Here are effective electron mass, minimum direct gap and formation energy of 8 crystals that contain oxygen. Every number comes from a PBEsol calculation in ABINIT.

| crystal | electron mass (mₑ) | minimum direct gap (eV) | formation energy (eV/atom) |
|---|---|---|---|
| LaLuO3 (P2_1/m) | 1.349 | 4.0 | -3.50 |
| BaSrHfTiO6 (Pmmm) | 0.612 | 2.5 | -3.33 |
| LaYSi2O7 (C2) | 0.571 | 4.8 | -3.28 |
| Sc4ZnCdO8 (F-43m) | 0.390 | 3.1 | -2.95 |
| HfSi2GeO8 (Cmm2) | 0.436 | 2.6 | -2.61 |
| YInO3 (P3m1) | 0.304 | 2.0 | -2.52 |
| ZnBe3SO3 (Pm) | 0.426 | 1.4 | -1.91 |
| SiGeSn2O8 (Pm) | 0.237 | 1.5 | -1.89 |

Formation energy ranges from -3.50 eV/atom for LaLuO3 to -1.89 eV/atom for SiGeSn2O8. There is an inverse tendency between effective electron mass and formation energy. Where the effective electron mass is larger, the formation energy is mostly lower. Compare HfSi2GeO8 with Sc4ZnCdO8: effective electron mass 0.436 mₑ against 0.390 mₑ, so HfSi2GeO8 has the larger effective electron mass. Its formation energy, -2.61 eV/atom, is still higher than the -2.95 eV/atom of Sc4ZnCdO8.